Table of computed change in volume per atom and maximum gap near the Fermi level for point defects in crystals that contain oxygen

For 11 point defects in crystals that contain oxygen, the table reports the change in volume per atom and maximum gap near the Fermi level. All entries come from PBEsol calculations that we run in the unnamed plane-wave code.

| crystal | crystal structure | defect | change in volume (%) | max. gap near the Fermi level (eV) |
|---|---|---|---|---|
| Li2O | Pnma | As-doped, cell of 48 atoms | 9.1 | 3.6 |
| SiO2 | P4_2/mnm | C-doped, cell of 48 atoms | 1.3 | 2.8 |
| LiTaO3 | R3c | Ag-doped, cell of 70 atoms | -0.3 | 2.6 |
| Ge2N2O | Cmc2_1 | 4.17% P | 1.0 | 2.5 |
| CaGe2O5 | P-1 | B-doped, cell of 32 atoms | -1.9 | 2.3 |
| Ta2O5 | Pmmn | 2.5% Cl | 1.1 | 2.3 |
| In2O3 | Ia-3 | Ce-doped, cell of 40 atoms | 2.2 | 1.2 |
| ScIn2Cu3O6 | C2/m | N-doped, cell of 36 atoms | 0.1 | 1.2 |
| WO3 | P4/nmm | 12.5% Hf | 2.5 | 1.1 |
| SnO2 | Pbcn | 3.12% F | 1.5 | 1.0 |
| CaFe2Si4O12 | C2 | F-doped, cell of 38 atoms | 1.0 | 0.8 |

The largest maximum gap near the Fermi level belongs to As-doped Li2O (3.6 eV) and the smallest maximum gap near the Fermi level to F-doped CaFe2Si4O12 (0.8 eV). In this set, the maximum gap near the Fermi level does not follow the change in volume per atom in any evident way.